Maximum shift of a host atom and outward shift of the neighbours of antimony vacancies

Listed: maximum shift of a host atom and outward shift of the neighbours of 6 antimony vacancies, computed with PBEsol in VASP.

\begin{tabular}{lrrrr}
\hline
crystal & crystal structure & defect & max. shift of a host atom (Å) & mean outward shift of neighbours (Å) \\
\hline
GaAlSb2 & P3m1 & Sb vacancy (next to 1 Al and 3 Ga), cell of 35 atoms & 0.8 & -0.4 \\
Al2GaSb3 & Cm & Sb vacancy (site 1 of 4), cell of 35 atoms & 0.8 & -0.3 \\
AlSb & wurtzite & Sb vacancy, −0.75\% biaxial strain in the (0001) plane, cell of 35 atoms & 0.9 & -0.5 \\
Ga4InSb5 & R3m & Sb vacancy (site 1 of 5), cell of 29 atoms & 0.9 & -0.5 \\
Al5InSb6 & Pm & Sb vacancy (site 4 of 6), cell of 23 atoms & 1.2 & -0.2 \\
InAlSb2 & Cm & Sb vacancy (site 2 of 6), cell of 35 atoms & 1.3 & -0.4 \\
\hline
\end{tabular}

No clear relation between the maximum shift of a host atom and the outward shift of the neighbours is seen in this table.